We consider here 6 crystals that contain nickel, whose maximum zone-centre phonon frequency without LO shift, mean nearest-neighbour distance and minimum optical phonon frequency were computed with LDA in VASP 6.6.1 and are listed in the table that follows.

```
crystal	max. phonon at Γ, no LO shift (cm⁻¹)	mean nearest-neighbour distance (Å)	min. optical phonon at Γ (cm⁻¹)
TiCoNi2Si2 (Pmc2_1)	486	2.2672	106.00
NiAs2 (C2/c)	332	2.2661	31.26
FeNi (P4/mmm)	301	2.4262	213.94
NiCu (P4/mmm)	300	2.4405	205.32
NbNiWMo (F-43m)	230	2.6670	127.04
NiW3 (Fm-3m)	193	2.6500	103.70
```

The extremes of mean nearest-neighbour distance are found in NbNiWMo (2.6670 Å) and NiAs2 (2.2661 Å). On the whole, crystals with a higher maximum zone-centre phonon frequency without LO shift have a smaller mean nearest-neighbour distance, though the tendency is not without exceptions. Compare TiCoNi2Si2 with NiAs2. With 486 cm⁻¹ against 332 cm⁻¹, TiCoNi2Si2 has a higher maximum zone-centre phonon frequency without LO shift, yet its mean nearest-neighbour distance of 2.2672 Å is larger than the 2.2661 Å of NiAs2.